### Calculated minimum direct gaps of crystals of three elements

We calculate the minimum direct gaps of 6 crystals of three elements with PBE, using GPAW, and collect the values in the table below. Before these calculations, we relax all crystal structures with PBEsol. We take the mean atomic mass from the formula, not from the calculations.

| crystal | minimum direct gap (eV) | mean atomic mass (u) |
|---|---|---|
| Hf2GeO6 (C2) | 4.34 | 58.4 |
| TiC2O6 (C2) | 3.47 | 18.7 |
| Sc2CdO4 (R3m) | 3.03 | 38.0 |
| SrSnO3 (I4/mcm) | 1.96 | 50.9 |
| Al4Sb3P (P-4m2) | 0.81 | 63.0 |
| GaIn2P3 (P3m1) | 0.63 | 65.4 |

GaIn2P3 marks the lower end of the minimum direct gap values with 0.63 eV, and Hf2GeO6 the upper end with 4.34 eV. Where the minimum direct gap is larger, the mean atomic mass is mostly lower. The tendency does not hold between Hf2GeO6 and Sc2CdO4: the minimum direct gap is 4.34 eV for Hf2GeO6 and 3.03 eV for Sc2CdO4, but the mean atomic mass is 58.4 u for Hf2GeO6 and 38.0 u for Sc2CdO4, so Hf2GeO6 has the higher mean atomic mass.